Volume per atom, maximum zone-centre phonon frequency without LO shift and minimum optical phonon frequency, computed for crystals of space group R3m

Here are 8 crystals of space group R3m, and for each one we've got the volume per atom, maximum zone-centre phonon frequency without LO shift and minimum optical phonon frequency, computed with vdW-DF-C09 using SIESTA 5.4.2.

| crystal | volume per atom (Å³) | max. phonon at Γ, no LO shift (cm⁻¹) | min. optical phonon at Γ (cm⁻¹) |
|---|---|---|---|
| BiSbTe3 | 33.564 | 155.0 | 44 |
| BiSb | 33.103 | 121.2 | 84 |
| BiAs | 28.131 | 149.7 | 100 |
| GaSbTe2Se | 27.554 | 190.0 | 45 |
| Zn2AsI | 26.104 | 270.3 | 49 |
| ZnCdSe2 | 25.978 | 214.2 | 46 |
| MoS2 | 17.331 | 462.3 | 286 |
| LiSbSO | 16.124 | 355.4 | 13 |

Crystals with a higher maximum zone-centre phonon frequency without LO shift mostly have a smaller volume per atom. BiSbTe3 and BiSb don't follow the trend. The maximum zone-centre phonon frequency without LO shift of BiSbTe3 is 155.0 cm⁻¹, that of BiSb 121.2 cm⁻¹, yet BiSbTe3 has the larger volume per atom: 33.564 Å³ against 33.103 Å³. Of the crystals listed, 3 contain bismuth. Their volume per atom averages 31.599 Å³, against 22.618 Å³ for the remaining ones. Of all the crystals listed, BiSbTe3 comes out with the largest volume per atom, 33.564 Å³, while LiSbSO has the smallest, 16.124 Å³.